## Crystals of space group R3: mean nearest-neighbour distance, density, band gap and density of states near the Fermi level

Here we give the mean nearest-neighbour distance, density, band gap and density of states near the Fermi level of 15 crystals of space group R3. The values come from PBE calculations in VASP.

```
crystal,mean nearest-neighbour distance (Å),density (g/cm³),band gap (eV),DOS within 0.2 eV of the Fermi level (states/eV per atom)
LaTiRu2O6,2.0488,6.7,0.00,0.56
Fe4Co3,2.4891,8.3,0.00,1.01
Be4InAu3,2.4334,11.2,0.00,0.23
Ge7Sn,2.5220,5.6,0.00,0.25
MgCdW2O6,2.0532,8.4,0.00,0.56
Al3Pd4Ge,2.5821,8.0,0.00,0.21
Ti3FeSi4,2.4701,4.6,0.00,0.67
LaTi2SbO6,2.0714,5.8,0.00,0.38
TaNbMoP3,2.5086,8.3,0.00,0.42
Co3PdSi3Ge,2.3587,7.5,0.00,0.44
Ni3IrSi4,2.3858,8.3,0.00,0.29
Sc2FeNiO6,1.9786,4.6,0.00,0.42
Nb3AlPtMo3,2.5972,10.0,0.00,1.23
TiIn3O6,2.0784,6.3,0.00,0.32
Cu2MoSnTe6,2.6230,6.5,0.00,0.57
```

No clear pattern connects the mean nearest-neighbour distance with the density in this table.